In VASP, we ran PBE calculations on 10 calcium-doped crystals. The table holds the resulting substitution energy and density of states near the Fermi level.

| crystal | crystal structure | defect | substitution energy (eV) | DOS within 0.4 eV of the Fermi level (states/eV per atom) |
|---|---|---|---|---|
| YC2 | Immm | Ca-doped, +1% biaxial strain in the (100) plane, cell of 24 atoms | 0.7 | 0.26 |
| SrAl4 | I4/mmm | Ca-doped, cell of 25 atoms | 0.2 | 0.30 |
| Sr4Sn2BiSbP4 | I4mm | Ca-doped, cell of 24 atoms | 0.1 | 0.30 |
| YCrO4 | I4_1/a | Ca-doped, cell of 24 atoms | 1.7 | 0.34 |
| YGa5Co | P4/mmm | Ca-doped, cell of 28 atoms | 1.0 | 0.35 |
| LaIn3 | Cu3Au type | Ca-doped, cell of 32 atoms | 0.8 | 0.48 |
| BaCuRuAs2 | I-4m2 | Ca-doped, cell of 25 atoms | 0.6 | 0.76 |
| LaHg2 | P6/mmm | Ca-doped, −3% biaxial strain in the (0001) plane, cell of 36 atoms | 0.0 | 0.79 |
| YNi5 | P6/mmm | Ca-doped, cell of 36 atoms | 1.3 | 1.14 |
| La3Y | P6_3/mmc | Ca-doped, cell of 24 atoms | 0.1 | 1.76 |

The density of states near the Fermi level ranges from 0.26 states/eV per atom for Ca-doped YC2 to 1.76 states/eV per atom for Ca-doped La3Y. In this table, the density of states near the Fermi level and the substitution energy show no clear relation. All defects here carry no charge. Their energies refer to atoms exchanged with the pure elements.